Ionisation energy, electron affinity and minimum direct gap for films that contain titanium

The table lists ionisation energy, electron affinity and minimum direct gap for 7 films that contain titanium, calculated with r2SCAN+rVV10 in VASP. Before these calculations, each structure was relaxed with PBEsol.

\begin{tabular}{lrrrrr}
\hline
crystal & crystal structure & film & ionisation energy (eV) & electron affinity (eV) & minimum direct gap (eV) \\
\hline
TiGe2O6(001) & C2 & 5.8 Å & 7.49 & 4.50 & 3.0 \\
TiO2(001) & Pbcn & 12.2 Å & 7.22 & 4.40 & 2.8 \\
MgTi2GeO6(0001) & – & 9 Å, Ge at the surface & 6.52 & 3.78 & 2.9 \\
HfTiO4(100) & I-4m2 & 7.8 Å & 7.15 & 3.71 & 3.8 \\
MgTi2SnO6(0001) & – & 9 Å, Sn at the surface & 6.21 & 3.03 & 3.4 \\
MgTiO3(0001) & – & 9 Å, Mg at the surface & 6.35 & 2.22 & 4.2 \\
SrMgTi2O6(0001) & – & 9 Å, Sr at the surface & 3.35 & 0.41 & 3.0 \\
\hline
\end{tabular}

- By and large, the crystals with the larger electron affinity are also those with the higher ionisation energy.
- MgTi2GeO6(0001) and HfTiO4(100) break the pattern. The electron affinity of MgTi2GeO6(0001) is larger (3.78 eV against 3.71 eV), but its ionisation energy is lower (6.52 eV against 7.15 eV).
- Averaged over the 4 crystals that contain magnesium, the ionisation energy is 5.61 eV. Over the remaining crystals it is 7.29 eV.